Calculated maximum zone-centre phonon frequency without LO shift, minimum optical phonon frequency and band gap for crystals that contain aluminium

The maximum zone-centre phonon frequency without LO shift, minimum optical phonon frequency and band gap of 9 crystals that contain aluminium, calculated at the LDA level with CP2K 2026.2, are listed in the table.

| crystal | structure | max. phonon at Γ, no LO shift (cm⁻¹) | min. optical phonon at Γ (cm⁻¹) | band gap (eV) |
|---|---|---|---|---|
| Al2O3 | R3m | 850 | 232.33 | 4.4 |
| ScAl2InN4 | I-4 | 685 | 188.14 | 2.7 |
| AlCuO2 | P6_3/mmc | 863 | 79.09 | 2.0 |
| GaAl3As4 | P-4m2 | 395 | 69.55 | 1.5 |
| Al2GaIn3P6 | P3m1 | 455 | 39.45 | 0.8 |
| Al4SbAs2P | P3m1 | 427 | 48.73 | 0.6 |
| Al2TeSe2 | R3m | 357 | -66.18 | 0.0 |
| LaAl6 | Pm-3m | 599 | -103.27 | 0.0 |
| AlBSbAs | P3m1 | 558 | 58.83 | 0.0 |

Crystals with a higher minimum optical phonon frequency tend to show a larger band gap as well. One counterexample is found in AlBSbAs, whose minimum optical phonon frequency is higher than that of Al2GaIn3P6 (58.83 cm⁻¹ against 39.45 cm⁻¹) while its band gap is smaller (0.0 eV against 0.8 eV). Smaller band gaps than measured are usually obtained with LDA. Negative entries in the table denote imaginary phonon frequencies, which indicate that the structure is not stable in this form.